Calculated band gap and mean nearest-neighbour distance of films with (11-20) faces

The table below lists 11 films with (11-20) faces with their band gap and mean nearest-neighbour distance, all calculated with LDA in VASP.

\begin{tabular}{lrrrr}
\hline
crystal & crystal structure & film & band gap (eV) & mean nearest-neighbour distance (Å) \\
\hline
HfSiC2(11-20) & P3m1 & 6.7 Å & 1.14 & 1.89 \\
MgZn2O3(11-20) & P3m1 & 8.0 Å & 1.72 & 1.90 \\
InBP2(11-20) & R3m & 7.2 Å & 0.52 & 2.07 \\
ZrTiN2(11-20) & R-3m & 4.6 Å & 0.00 & 2.09 \\
Ni2PdPtSi2(11-20) & P3m1 & 5.8 Å & 0.00 & 2.31 \\
Ag2F(11-20) & CdI2 type & 5.8 Å & 0.00 & 2.37 \\
Zn5TeSe4(11-20) & R3m & 8.0 Å & 1.76 & 2.39 \\
Al2Ga2InAs5(11-20) & R3m & 6.1 Å & 0.20 & 2.44 \\
SnPbSb2(11-20) & R3m & 8.3 Å & 0.00 & 2.89 \\
Li(11-20) & – & 8 Å, Li at the surface & 0.00 & 2.94 \\
K2BrCl(11-20) & R-3m & 6.6 Å & 3.86 & 3.05 \\
\hline
\end{tabular}

The band gap and the mean nearest-neighbour distance appear unrelated in this table, at least in any clear way. For the mean nearest-neighbour distance, the range runs from 1.89 Å for HfSiC2(11-20) up to 3.05 Å for K2BrCl(11-20).